### Crystals that contain nickel: volume per atom, Fermi velocity and formation energy

Entries: 13 crystals that contain nickel. For each, volume per atom, Fermi velocity and formation energy as calculated with PBE (CP2K).

```
crystal,volume per atom (Å³),mean Fermi velocity (×10⁵ m/s),formation energy (eV/atom)
Zr2NiPt (P4/mmm),17.82,3.90,-0.6386
Zr2NiPd (P4/mmm),17.82,3.47,-0.4656
TaNiGe2 (I4/mmm),15.14,2.66,0.0935
NiW2 (I4/mmm),14.53,2.00,0.2743
NbNiSi2 (I-4m2),13.64,4.16,-0.3839
NiSnN2 (P3m1),13.31,2.94,0.5473
TiNiSi2 (P4/mmm),12.89,4.20,-0.4766
NiSi2 (CdI2 type),12.82,9.28,-0.0984
NiCu2Ir (Cm),12.58,2.30,0.0968
AlGaNi2 (Heusler),12.31,6.95,-0.4945
Ni3Pd (Cu3Au type),12.25,2.60,0.0276
VNiCu (Imm2),11.96,3.31,-0.0710
MnFeNi (P3m1),10.66,2.70,0.1226
```

The highest Fermi velocity belongs to NiSi2 (9.28 ×10⁵ m/s) and the lowest to NiW2 (2.00 ×10⁵ m/s). In most rows a higher formation energy goes with a lower Fermi velocity.

Counterexample: formation energy of NiSi2 is higher than that of Zr2NiPt (−0.0984 eV/atom, −0.6386 eV/atom), yet the Fermi velocity of NiSi2 is higher (9.28 ×10⁵ m/s, 3.90 ×10⁵ m/s). Mean Fermi velocity: 5.88 ×10⁵ m/s for the 3 crystals that contain silicon, 3.28 ×10⁵ m/s for the others.